### Density of states near the Fermi level, change in volume per atom, maximum atomic spin moment and distance to the site's neighbours of point defects in crystals that contain aluminium

The table lists density of states near the Fermi level, change in volume per atom, maximum atomic spin moment and distance to the site's neighbours for 7 point defects in crystals that contain aluminium, calculated with PBEsol in VASP 6.6.1.

```
crystal    crystal structure                                         defect  DOS within 0.4 eV of the Fermi level (states/eV per atom)  change in volume (%)  max. spin moment of an atom (μB)  mean distance to neighbours (Å)
Al2Co              CdI2 type                                       5.56% Ga                                                      0.646                 0.027                             0.469                           2.4488
Al3NiPtRh               P4mm                                       16.7% Fe                                                      0.558                -0.604                             2.883                           2.6918
AlFe2B2                 Cmmm                                          25% N                                                      0.625                 3.620                             1.043                           1.4710
AlFe3H                 Pm-3m                                         25% Cd                                                      0.692                 2.964                             2.140                           2.6411
Al3CoNi                  R3m                                         25% Zn                                                      0.727                 1.641                             1.122                           2.6671
Al2CoAg               P4/mmm  25% Ni, −3% biaxial strain in the (001) plane                                                      0.419                 0.479                             0.359                           2.4452
Al5Ni2Ru3               P2/m                                       11.1% Mn                                                      0.343                -0.200                             2.561                           2.7204
```

- The change in volume per atom ranges from -0.604 % for Al3NiPtRh with 16.7% Fe to 3.620 % for AlFe2B2 with 25% N.
- The distance to the site's neighbours and the change in volume per atom largely run against each other: a larger distance to the site's neighbours usually comes with a smaller change in volume per atom.
- An exception: the distance to the site's neighbours of AlFe3H with 25% Cd is larger than that of Al2CoAg with 25% Ni (2.6411 Å against 2.4452 Å), whereas its change in volume per atom is larger (2.964 % against 0.479 %).
- Similar distance to the site's neighbours does not mean similar change in volume per atom: Al3NiPtRh with 16.7% Fe and Al3CoNi with 25% Zn have 2.6918 Å and 2.6671 Å, but -0.604 % and 1.641 %.